**Computed ionisation energy and minimum direct gap for a set of films with (010) faces**

For 16 films with (010) faces, the ionisation energy and minimum direct gap were calculated with PBEsol, using GPAW 26.7.0. The table collects the results.

```
crystal          crystal structure                     film  ionisation energy (eV)  minimum direct gap (eV)
SiGe(010)                     Ama2         22.2 Å, H-capped                     4.5                     0.56
Al5As4P(010)                    Cm                    8.0 Å                     5.5                     1.34
ZnCd2SeS2(010)                Imm2                   18.2 Å                     5.7                     1.28
GaAgTeSe(010)                   Cc                    8.6 Å                     5.4                     1.29
K4TeC4S3N4(010)                  –  13 Å, Te at the surface                     5.6                     3.57
Si2Ge(010)                    Imma         11.7 Å, H-capped                     4.4                     0.77
Si6Ge3C(010)                    Cm                    3.8 Å                     5.1                     0.72
In3As2P(010)                  Imm2                   12.8 Å                     4.9                     0.73
SiO2(010)                   Pna2_1                    7.0 Å                     8.0                     3.71
SiGeO4(010)                 P2_1/c                    8.7 Å                     8.5                     2.90
AlGa2SbAs2(010)               Imm2                    4.1 Å                     5.0                     1.07
Na2CdSnSe4(010)               C2/m                    9.9 Å                     4.9                     0.50
LiAg2Br3(010)                 Cmmm                    8.4 Å                     5.0                     2.67
MgSiP2(010)                 Pna2_1                   12.1 Å                     5.6                     1.75
Al3SbAs2(010)                 Imm2                   12.4 Å                     4.9                     1.04
AuBiO3(010)                   Ama2                   19.8 Å                     5.4                     0.86
```

- The ionisation energy ranges from 4.4 eV for Si2Ge(010) to 8.5 eV for SiGeO4(010).
- Crystals with a larger minimum direct gap mostly have a higher ionisation energy as well.
- Compare LiAg2Br3(010) with ZnCd2SeS2(010): a larger minimum direct gap for LiAg2Br3(010) (2.67 eV against 1.28 eV) comes with a lower ionisation energy (5.0 eV against 5.7 eV).